Computed net spin moment per atom and density of states near the Fermi level of selected crystals that contain iridium

Listed below are the calculated net spin moment per atom and density of states near the Fermi level of 13 crystals that contain iridium. The calculations were done with PBE in CP2K. We did not relax the structures again. They had already been relaxed with PBEsol. The mean atomic mass is given for reference. It depends only on the formula and was not computed.

```
crystal     structure  net moment per atom (μB)  mean atomic mass (u)  DOS within 0.2 eV of the Fermi level (states/eV per atom)
Co2Ir       CdI2 type                      0.00                103.36                                                       2.10
CoIr             P3m1                      0.00                125.58                                                       2.05
NiIrRuGe         P4mm                      0.00                106.15                                                       1.45
NiAgIr2          P3m1                      0.00                137.75                                                       1.39
Al5Ni2IrRu       Pmm2                      0.00                 60.62                                                       0.81
Ag3Ir            Pmm2                      0.07                128.96                                                       0.71
Ti4FeCuIr2       R-3m                      0.09                 86.91                                                       0.70
ZrIrMo2Si4         Pm                      0.06                 73.46                                                       0.66
Sr2Ir2O5       P4/mmm                      0.16                 71.07                                                       0.65
Ir2Pb2O5       P4/mmm                      0.17                 97.65                                                       0.60
MnAl2Ir        P4/mmm                      0.41                 75.28                                                       0.50
Al4CoNiIr2     P4/mmm                      0.06                 76.25                                                       0.39
Al2CoIr        P4/mmm                      0.08                 76.28                                                       0.25
```

Looking down the table, one sees that the net spin moment per atom mostly runs opposite to the density of states near the Fermi level: crystals with a higher density of states near the Fermi level usually have a smaller net spin moment per atom. Ti4FeCuIr2 is an exception to this trend: its density of states near the Fermi level is higher than that of Al4CoNiIr2 (0.70 states/eV per atom against 0.39 states/eV per atom), yet its net spin moment per atom is larger (0.09 μB against 0.06 μB).